For 9 crystals that contain nitrogen, I ran AM05 calculations in SIESTA and collected the effective hole mass and bulk modulus in the table below.

```
crystal	structure	hole mass (mₑ)	bulk modulus (GPa)
KMgScN2	P-4m2	1.64	50.3
YGaN2	P-4m2	1.38	130.6
Li2GeN2	I4/mmm	1.16	41.8
ZnSiN2	P3m1	0.68	177.8
AlN	wurtzite	0.64	199.2
GaBN2	P-4m2	0.55	261.4
YAlN2	R-3m	0.44	195.1
GaN	wurtzite	0.39	181.2
YAlN2	P4/mmm	0.20	181.9
```

The effective hole mass and the bulk modulus tend to move in opposite directions in this table. AlN has a larger effective hole mass than GaN (0.64 mₑ vs. 0.39 mₑ), yet the bulk modulus of AlN is higher: 199.2 GPa vs. 181.2 GPa.